**The maximum shift of a host atom and gap between filled and empty levels of tellurium vacancies in crystals that contain selenium from calculation**

We calculated the maximum shift of a host atom and gap between filled and empty levels of 20 tellurium vacancies in crystals that contain selenium with PBE+D3(BJ), using VASP 6.6.1, and collected the results in the table below.

| crystal | crystal structure | defect | max. shift of a host atom (Å) | gap between filled and empty levels (eV) |
|---|---|---|---|---|
| InSbTeSe2 | R3m | Te vacancy, cell of 34 atoms | 0.286 | 0.000 |
| Mo2TeSeS2 | P3m1 | Te vacancy, cell of 23 atoms | 0.086 | 0.000 |
| InSb3Te3Se3 | P1 | Te vacancy (next to 2 In and 1 Sb), cell of 29 atoms | 1.424 | 0.103 |
| GaIn3Te2Se2 | P3m1 | Te vacancy (next to 3 Ga), cell of 31 atoms | 0.631 | 0.111 |
| Mo2TeSe3 | P-3m1 | Te vacancy, cell of 35 atoms | 0.063 | 0.119 |
| Sb2TeSe2 | R3m | Te vacancy, +3% biaxial strain in the (0001) plane, cell of 34 atoms | 0.165 | 0.169 |
| BiSbTe2Se | R3m | Te vacancy (next to 3 Bi), cell of 34 atoms | 0.236 | 0.173 |
| Mo4Te3SeS4 | Pm | Te vacancy (site 3 of 3), cell of 23 atoms | 0.069 | 0.190 |
| ScSb3Te4Se2 | R3m | Te vacancy (site 3 of 4), cell of 29 atoms | 0.386 | 0.190 |
| BiSb3Te5Se | R3m | Te vacancy (site 1 of 5), cell of 29 atoms | 0.159 | 0.198 |
| In4Te2SeS | P3m1 | Te vacancy (site 2 of 2), cell of 31 atoms | 0.355 | 0.216 |
| Sb4Te3Se3 | P2/m | Te vacancy (3-fold site), cell of 29 atoms | 0.425 | 0.249 |
| Sb2As2Te3Se3 | Cm | Te vacancy (site 2 of 3), cell of 29 atoms | 0.314 | 0.273 |
| BiSb3Te3Se3 | Cm | Te vacancy (site 3 of 3), cell of 29 atoms | 0.363 | 0.299 |
| In4TeSe2S | P3m1 | Te vacancy, cell of 31 atoms | 0.366 | 0.372 |
| GaInTeSe | R3m | Te vacancy, +1% biaxial strain in the (0001) plane, cell of 27 atoms | 0.485 | 0.388 |
| Bi2Te2Se | R-3m | Te vacancy, cell of 34 atoms | 0.219 | 0.393 |
| WMo3Te2Se3S3 | Pm | Te vacancy (next to 1 Mo and 2 W), cell of 23 atoms | 0.116 | 0.456 |
| Al4TeSe2S | P3m1 | Te vacancy, cell of 31 atoms | 0.385 | 0.676 |
| Al2TeSe | R3m | Te vacancy, cell of 27 atoms | 0.525 | 0.771 |

The values gave no indication of a clear link between the gap between filled and empty levels and the maximum shift of a host atom.